The surface energy and work function given here for 9 films that contain tungsten come from LDA calculations in VASP.

| crystal | crystal structure | film | surface energy (J/m²) | work function (eV) |
|---|---|---|---|---|
| VWO4(010) | Cmmm | 13.5 Å | 1.2 | 5.8 |
| WN(10-10) | wurtzite | 5.0 Å | 1.6 | 5.2 |
| IrWO4(010) | Cmmm | 13.3 Å | 1.3 | 5.1 |
| TaW3(110) | Fm-3m | 6.7 Å | 3.6 | 5.1 |
| TiTaW2(010) | Cmm2 | 9.0 Å | 2.9 | 5.0 |
| NbWMo(010) | Fmm2 | 6.7 Å | 3.3 | 4.9 |
| Al2W(100) | Cmmm | 7.3 Å | 2.0 | 4.7 |
| W3Mo2(100) | C2/m | 6.4 Å | 3.9 | 4.6 |
| TaWMo(100) | Fmm2 | 6.3 Å | 4.0 | 4.3 |

Where the surface energy is higher, the work function is mostly smaller. TaW3(110) and Al2W(100) run against the tendency. TaW3(110) has the higher surface energy, 3.6 J/m² against 2.0 J/m², yet the larger work function, 5.1 eV against 4.7 eV.

The work function ranges from 4.3 eV for TaWMo(100) to 5.8 eV for VWO4(010). Averaged over the 3 crystals that contain molybdenum, the work function is 4.6 eV. Over the others it is 5.2 eV.